In this section we turn to 10 crystals that contain tantalum, whose densities of states near the Fermi level were calculated with MS-PBEl using VASP 6.6.1 and are set out in the table below. All structures had first been relaxed with r2SCAN, and the present calculations were carried out on these relaxed structures. The mean atomic mass in the table is not a result of the calculations but follows directly from the chemical formula.

```
crystal,mean atomic mass (u),DOS within 0.2 eV of the Fermi level (states/eV per atom)
TaWMo2N4 (Pmm2),76.59,0.467
TaWMoN3 (R3),83.79,0.473
TaWMo2P4 (Pmm2),85.07,0.430
TaWMoP3 (R3),92.28,0.478
Zr2TaGe2 (P4/mbm),101.73,0.421
TaWMoAs3 (R3),114.25,0.571
TaSn2 (I4/mcm),139.46,0.571
Ta5V (Cmmm),159.28,1.445
Ta5Mo (Cmmm),166.78,1.117
Ta5W (Cmmm),181.43,1.117
```

Of the crystals listed, Ta5V has the highest density of states near the Fermi level, 1.445 states/eV per atom, and Zr2TaGe2 the lowest, at 0.421 states/eV per atom. The mean atomic mass and the density of states near the Fermi level tend to go together: where the mean atomic mass is higher, the density of states near the Fermi level is mostly higher as well. The tendency does not hold everywhere. Compared with TaWMoN3, Zr2TaGe2 has the higher mean atomic mass (101.73 u against 83.79 u) but a density of states near the Fermi level that is lower, 0.421 states/eV per atom against 0.473 states/eV per atom. The series TaWMoN3 0.473 states/eV per atom, TaWMoP3 0.478 states/eV per atom, TaWMoAs3 0.571 states/eV per atom differs only in one element, taken from successively lower rows of the same group, and the density of states near the Fermi level grows at every step.